## Calculated density and band gap of crystals of space group R3m that contain tellurium

Below are 19 crystals of space group R3m that contain tellurium. Their density and band gap were calculated with PBE. The program was the unnamed code. The mean atomic mass is not a result of the calculations. It follows from the formula.

| crystal | density (g/cm³) | mean atomic mass (u) | band gap (eV) |
|---|---|---|---|
| GeSbTe3 | 6.16 | 115.4 | 0.0 |
| MoTe2 | 6.75 | 117.0 | 1.1 |
| BaTe | 4.95 | 132.5 | 1.5 |
| GeSn3Te4 | 6.01 | 117.4 | 0.2 |
| TeS2 | 3.87 | 63.9 | 0.9 |
| Ge3SnTe4 | 5.87 | 105.9 | 0.1 |
| Mg5Te3 | 3.45 | 63.0 | 0.0 |
| Mg2Zn3Te5 | 4.66 | 88.3 | 1.3 |
| GeTe | 5.90 | 100.1 | 0.6 |
| Be4TeSe3 | 4.43 | 50.1 | 1.7 |
| CdTeSe3 | 5.51 | 95.4 | 0.0 |
| Be3Te2Se | 4.33 | 60.2 | 0.0 |
| Mg5Te2 | 3.42 | 53.8 | 0.0 |
| LaTe4 | 4.21 | 129.9 | 0.0 |
| Bi2Te3 | 7.79 | 160.2 | 0.0 |
| BeTe4 | 5.64 | 103.9 | 0.4 |
| Ti2PtTe3 | 6.72 | 112.3 | 0.0 |
| Mg3Cd2Te5 | 4.42 | 93.6 | 1.2 |
| Mg2Cd3Te5 | 4.79 | 102.4 | 1.1 |

- As a rule, a higher density goes with a higher mean atomic mass in this table.
- Not every pair follows the trend. For GeTe, the density is 5.90 g/cm³ and the mean atomic mass is 100.1 u. For LaTe4, they are 4.21 g/cm³ and 129.9 u. So GeTe has the higher density but the lower mean atomic mass.
- LaTe4 is less dense than GeTe even with heavier atoms. Density is the mean atomic mass divided by the volume per atom. The volume per atom is 51.27 Å³ for LaTe4 and 28.16 Å³ for GeTe. The volume difference is what makes LaTe4 less dense.
- The mean density is 4.15 g/cm³ for the 5 crystals that contain magnesium. It is 5.58 g/cm³ for the others.